# Summary of Fermi velocity and density of states near the Fermi level in crystals of two elements

Using VASP 6.6.1 with LDA, we computed the Fermi velocity and density of states near the Fermi level of 14 crystals of two elements. The table summarizes the results. Prior to these calculations, each structure was relaxed using PBE. Mean atomic masses come from the chemical formulas, not from the calculations.

```
crystal            mean Fermi velocity (×10⁵ m/s)  mean atomic mass (u)  DOS within 0.2 eV of the Fermi level (states/eV per atom)
VPt3 (Cu3Au type)                           2.522                   159                                                      1.158
MnFe2 (CdI2 type)                           2.525                    56                                                      1.454
Nb2C (CdI2 type)                            2.976                    66                                                      0.497
FeCo (CsCl type)                            3.245                    57                                                      0.896
NiO (rock salt)                             3.982                    37                                                      0.997
LaGa2 (P6/mmm)                              4.616                    93                                                      0.559
TaNb2 (Fmmm)                                4.659                   122                                                      1.476
IrRu (WC type)                              5.396                   147                                                      0.915
TiN (rock salt)                             7.006                    31                                                      0.424
NaHg2 (P6/mmm)                              9.506                   141                                                      0.340
AlCu (R-3m)                                 9.563                    45                                                      0.333
Ag3Pd (I4/mmm)                              9.856                   108                                                      0.296
AlAg (R-3m)                                10.280                    67                                                      0.338
GaSn (NiAs type)                           10.925                    94                                                      0.486
```

On the whole, entries whose Fermi velocity is higher show a lower density of states near the Fermi level. Compare TaNb2 and Nb2C: TaNb2 has the higher Fermi velocity, 4.659 ×10⁵ m/s against 2.976 ×10⁵ m/s, yet its density of states near the Fermi level of 1.476 states/eV per atom is higher than the 0.497 states/eV per atom found for Nb2C. LaGa2 and TaNb2 have nearly the same Fermi velocity (4.616 ×10⁵ m/s and 4.659 ×10⁵ m/s) but clearly different densities of states near the Fermi level (0.559 states/eV per atom and 1.476 states/eV per atom). In this set, the density of states near the Fermi level is highest for TaNb2 (1.476 states/eV per atom) and lowest for Ag3Pd (0.296 states/eV per atom).